Change in volume per atom, distance to the site's neighbours and maximum gap near the Fermi level of germanium-doped crystals

We collect here the change in volume per atom, distance to the site's neighbours and maximum gap near the Fermi level of 11 germanium-doped crystals. Each value was computed with HSE06 using the unnamed code.

\begin{tabular}{lrrrrr}
\hline
crystal & crystal structure & defect & change in volume (\%) & mean distance to neighbours (Å) & max. gap near the Fermi level (eV) \\
\hline
TiO2 & I4\_1/amd & Ge-doped, cell of 30 atoms & 6.846 & 2.484 & 2.2 \\
Ga2TeSe2 & I4\_1md & Ge-doped, cell of 40 atoms & 0.437 & 2.610 & 0.9 \\
La3Au3Bi4 & I-43d & Ge-doped, cell of 40 atoms & -0.773 & 2.682 & 0.7 \\
CdSnO3 & Pnma & Ge-doped, cell of 40 atoms & -1.868 & 1.940 & 2.6 \\
MgSe & zinc blende & Ge-doped, cell of 54 atoms & 0.736 & 2.707 & 2.1 \\
SiO2 & I-42d & Ge-doped, cell of 24 atoms & 3.446 & 2.413 & 2.4 \\
SnO2 & Pa-3 & Ge-doped, cell of 48 atoms & -1.445 & 1.945 & 2.7 \\
AlAgO2 & Pna2\_1 & Ge-doped, cell of 32 atoms & 1.886 & 1.755 & 2.0 \\
SiS2 & I-42d & Ge-doped, cell of 48 atoms & 0.568 & 2.225 & 4.1 \\
Al2O3 & Pbcn & Ge-doped, cell of 40 atoms & 1.654 & 2.054 & 3.7 \\
AuPO4 & C2/c & Ge-doped, cell of 36 atoms & -1.214 & 1.784 & 2.0 \\
\hline
\end{tabular}

The change in volume per atom varies without a clear dependence on the distance to the site's neighbours. At 6.846 %, the change in volume per atom of Ge-doped TiO2 is the largest in the set. At -1.868 %, that of Ge-doped CdSnO3 is the smallest.